This memo covers 18 iodine-doped crystals. For each one the table gives distance to the site's neighbours and substitution energy, as calculated with PET-OMat-S in UPET.

```
crystal,crystal structure,defect,mean distance to neighbours (Å),substitution energy (eV)
SnPbTeSe,R3m,"I-doped, cell of 28 atoms",3.404,-0.1
GeBi2Te4,–,"I-doped, sheet, cell of 28 atoms",3.278,-0.1
BiSbTe3,–,"I-doped, sheet, cell of 20 atoms",3.257,-0.1
BiSb3Te6,–,"I-doped, sheet, cell of 20 atoms",3.240,-0.1
GeSb2Te4,R3m,"I-doped, cell of 28 atoms",3.216,0.1
Cd3Hg3Te4Se2,Cm,"I-doped, cell of 24 atoms",3.171,0.1
Cd4Hg2Se5S,P3m1,"I-doped, cell of 36 atoms",3.083,0.3
Cd6Te2SeS3,P3m1,"I-doped, cell of 36 atoms",3.073,0.0
GeSeS,–,"I-doped, sheet, cell of 36 atoms",3.046,-0.3
MgZnSe2,P3m1,"I-doped, cell of 36 atoms",2.949,1.4
LiPSe2,Cc,"I-doped, +2.4% biaxial strain in the (100) plane, cell of 32 atoms",2.937,0.6
TaS2,–,"I-doped, sheet, cell of 36 atoms",2.904,0.5
Mn2SeS,R-3m,"I-doped, cell of 28 atoms",2.900,1.0
Ge2PBr,–,"I-doped, sheet, cell of 32 atoms",2.884,0.4
PdSe2,Pa-3,"I-doped, cell of 24 atoms",2.833,0.8
NaCrS2,R-3m,"I-doped, cell of 28 atoms",2.786,1.4
Zn4TeS3,P-43m,"I-doped, cell of 32 atoms",2.763,0.6
GaCuSeS,Cc,"I-doped, +0.75% biaxial strain in the (001) plane, cell of 32 atoms",2.759,1.4
```

Sorting by distance to the site's neighbours mostly sorts by substitution energy in reverse: crystals with a larger distance to the site's neighbours generally show a lower substitution energy. I-doped MgZnSe2 goes against this: its distance to the site's neighbours is larger than that of I-doped Zn4TeS3 (2.949 Å against 2.763 Å), yet its substitution energy is higher (1.4 eV against 0.6 eV). We treat the defects as neutral and take the pure elements as the source and sink for exchanged atoms.